For 12 films with (010) faces, the table gives the work function and density of states near the Fermi level. These are calculated values, obtained with r2SCAN in VASP. The crystal structures were relaxed beforehand with PBEsol, a different method from the one used for the values here.

```
crystal          crystal structure    film  work function (eV)  DOS within 0.2 eV of the Fermi level (states/eV per atom)
LaAu(010)                     Cmcm  22.7 Å               2.721                                                      0.775
Ti2VSi3(010)                  Amm2   7.5 Å               4.481                                                      0.644
TaNb2N3(010)                    Cm   5.9 Å               4.248                                                      0.587
WSiGe(010)                      Cm   9.2 Å               4.375                                                      0.533
TiPdSi2(010)                Pmn2_1  17.2 Å               4.646                                                      0.480
CuSe2(010)                    Pnnm   9.2 Å               5.245                                                      0.472
Pt3TeSe4S(010)                  Cm   5.7 Å               5.467                                                      0.434
PtGe2(010)                    Pnnm  12.4 Å               4.668                                                      0.408
HfTiN2(010)                   C2/m   9.3 Å               2.814                                                      0.386
Na6ZnSn2(010)                 C2/m   8.1 Å               3.196                                                      0.361
Zr2Ti2CrN5(010)               Immm   8.7 Å               2.742                                                      0.309
NiPt5Si3(010)                 Amm2  11.3 Å               5.161                                                      0.250
```

If you sort the entries by density of states near the Fermi level, the work function does not follow any clear pattern. The work function spans a range from 2.721 eV for LaAu(010) up to 5.467 eV for Pt3TeSe4S(010), which mark the smallest and largest values in the set.